For 6 point defects in crystals that contain boron we computed the maximum atomic spin moment and density of states near the Fermi level at the PBEsol level in SIESTA 5.4.2. The results are given in the following table.

| crystal | crystal structure | defect | max. spin moment of an atom (μB) | DOS within 0.4 eV of the Fermi level (states/eV per atom) |
|---|---|---|---|---|
| MnB2 | P6/mmm | Hf-doped, cell of 24 atoms | 2.181 | 0.3 |
| CoCuBC | Amm2 | Al-doped, cell of 32 atoms | 0.251 | 0.5 |
| FeB | Cmcm | 25% Cr | 1.478 | 0.7 |
| Fe6Ge2B | P-62m | Fe-on-Ge antisite, cell of 27 atoms | 2.437 | 0.7 |
| Ni2B | I4/mcm | 25% Co | 0.447 | 0.8 |
| Co2B | I4/mcm | 25% Pd | 0.972 | 1.1 |

The density of states near the Fermi level is highest for Co2B with 25% Pd (1.1 states/eV per atom) and lowest for Hf-doped MnB2 (0.3 states/eV per atom). We see no clear link between the maximum atomic spin moment and the density of states near the Fermi level for these crystals.